### Calculated density and maximum zone-centre phonon frequency without LO shift for crystals that contain titanium

For 19 crystals that contain titanium, the density and maximum zone-centre phonon frequency without LO shift given here come from PET-OMat-S calculations run in UPET 0.3.1. The mean atomic mass is not a calculated result but follows from the formula.

| crystal | mean atomic mass (u) | density (g/cm³) | max. phonon at Γ, no LO shift (cm⁻¹) |
|---|---|---|---|
| TiMnTlPt (F-43m) | 125.6 | 12.3 | 150 |
| Ti2CoCuSn2 (P3m1) | 75.9 | 7.4 | 240 |
| TiPdGe2 (Pmn2_1) | 74.9 | 7.6 | 256 |
| Ti2NbGe6 (C222) | 69.4 | 7.1 | 273 |
| Ti4Pt3RuSi8 (Pm) | 68.9 | 7.3 | 436 |
| TiNi4Ge3 (Im-3m) | 62.6 | 8.0 | 242 |
| TiCo6Si3Ge3 (P6mm) | 54.1 | 7.3 | 446 |
| Ti2MoSi5Ge (Cm) | 45.0 | 5.2 | 364 |
| TiS (NiAs type) | 40.0 | 4.5 | 366 |
| TiMnB (Fmmm) | 37.9 | 6.1 | 661 |
| HfTi2VO8 (P422) | 37.8 | 6.2 | 748 |
| TiCrB (P-62m) | 36.9 | 5.5 | 606 |
| ZrTi2VN4 (P4/mmm) | 36.7 | 6.0 | 633 |
| ZrTiH2 (Pmm2) | 35.3 | 5.0 | 1383 |
| TiNbMn2O6 (R3) | 34.7 | 4.9 | 615 |
| LaTiAl2O6 (R32) | 33.7 | 5.3 | 741 |
| TiO (rock salt) | 31.9 | 5.4 | 462 |
| Ti2CrN3 (C2/m) | 31.6 | 5.6 | 600 |
| TiFeB2 (Pmn2_1) | 31.3 | 5.7 | 803 |

The maximum zone-centre phonon frequency without LO shift ranges from 150 cm⁻¹ for TiMnTlPt to 1383 cm⁻¹ for ZrTiH2. A higher maximum zone-centre phonon frequency without LO shift generally goes with a lower mean atomic mass across these crystals. The tendency does not hold for HfTi2VO8 and TiO. With a higher maximum zone-centre phonon frequency without LO shift (748 cm⁻¹ against 462 cm⁻¹), HfTi2VO8 still has a higher mean atomic mass (37.8 u against 31.9 u). The 5 crystals that contain germanium have a mean maximum zone-centre phonon frequency without LO shift of 316 cm⁻¹, the others one of 603 cm⁻¹.